Crystals that contain magnesium: elastic constant C12 and minimum optical phonon frequency

Here we list 12 crystals that contain magnesium together with their elastic constant C12 and minimum optical phonon frequency. The values are results of PET-OMat-S+D3(BJ) calculations that we run in UPET.

```
crystal       structure  C12 (GPa)  min. optical phonon at Γ (cm⁻¹)
LiMg6InO8        P4/mmm         94                           134.69
MgZn2SeS2          P3m1         48                            49.78
Mg3HgSeS3          P3m1         48                            29.49
MgZnSe2            P3m1         45                            49.74
Mg3HgSe4          P-43m         44                            33.10
Mg6Te2Se3S         P3m1         41                            20.25
Mg4Te3Se          P-43m         36                            45.58
MgCd2Te2Se         P3m1         33                            21.89
Mg2In2Te2Se3      P-3m1         31                            29.12
Mg3TeSe2          I-4m2         28                            49.35
MgZn2Te2Se        I-4m2         22                            44.11
RbMgSb           P4/nmm          9                            63.02
```

The minimum optical phonon frequency does not follow the elastic constant C12 in any clear way here. The elastic constant C12 ranges from 9 GPa for RbMgSb to 94 GPa for LiMg6InO8.